The table gives volume per atom, net spin moment per atom and formation energy for 11 crystals that contain cobalt, calculated with PBE in VASP 6.6.1. The mean atomic mass comes from the formula, not from the calculations.

<table>
<tr><th>crystal</th><th>structure</th><th>mean atomic mass (u)</th><th>volume per atom (Å³)</th><th>net moment per atom (μB)</th><th>formation energy (eV/atom)</th></tr>
<tr><td>LaGa3Co10</td><td>Fmm2</td><td>67.0</td><td>13.3</td><td>0.8</td><td>-0.179</td></tr>
<tr><td>Mg4Co3PdRh6</td><td>P6_3/mmc</td><td>71.3</td><td>15.7</td><td>0.7</td><td>0.018</td></tr>
<tr><td>ZrTi3Co4</td><td>P4/mmm</td><td>58.8</td><td>14.0</td><td>0.4</td><td>-0.350</td></tr>
<tr><td>CoSe2</td><td>Pa-3</td><td>72.3</td><td>16.7</td><td>0.3</td><td>-0.281</td></tr>
<tr><td>V8CoNi3</td><td>Pm-3m</td><td>53.5</td><td>14.5</td><td>0.1</td><td>0.428</td></tr>
<tr><td>Nb8Co2PdSb4</td><td>I-42m</td><td>97.0</td><td>18.4</td><td>0.0</td><td>-0.288</td></tr>
<tr><td>FeCoAuGe2</td><td>Pmma</td><td>91.4</td><td>14.9</td><td>0.0</td><td>-0.030</td></tr>
<tr><td>Na2CoPb2</td><td>I4_1/amd</td><td>103.9</td><td>25.3</td><td>0.0</td><td>0.145</td></tr>
<tr><td>Sc3CoRu2Ge3</td><td>Amm2</td><td>68.2</td><td>16.1</td><td>0.0</td><td>-0.734</td></tr>
<tr><td>Zn2GaCo2Pd5</td><td>C2/m</td><td>85.0</td><td>14.2</td><td>0.0</td><td>-0.250</td></tr>
<tr><td>HfCoSn</td><td>P-62c</td><td>118.7</td><td>17.4</td><td>0.0</td><td>-0.432</td></tr>
</table>

No clear pattern links the formation energy to the net spin moment per atom among these crystals. V8CoNi3 has the highest formation energy in the table, at 0.428 eV/atom, and Sc3CoRu2Ge3 the lowest, at -0.734 eV/atom.